### Crystals of two elements, calculated band gaps

For 8 crystals of two elements, the table lists band gaps as calculated at the G0W0@HSE06 level in VASP. The geometries come from a prior relaxation with HSE06+D3. Note on the table: the mean atomic mass is taken from the formula and is not a calculated quantity.

| crystal | structure | mean atomic mass (u) | band gap (eV) |
|---|---|---|---|
| HgI | I4/mmm | 164 | 3.2 |
| InSe | R3m | 97 | 1.6 |
| InSe | P-6m2 | 97 | 1.6 |
| HfSe2 | CdI2 type | 112 | 1.4 |
| ZrS2 | CdI2 type | 52 | 2.2 |
| CO2 | Pa-3 | 15 | 11.2 |
| Sb2Se3 | Pnma | 96 | 1.5 |
| MoSe2 | P6_3/mmc | 85 | 1.4 |

There is no evident tendency linking band gap and mean atomic mass among these entries. Averaged over the 5 crystals that contain selenium, the band gap is 1.5 eV. For the rest it is 5.5 eV.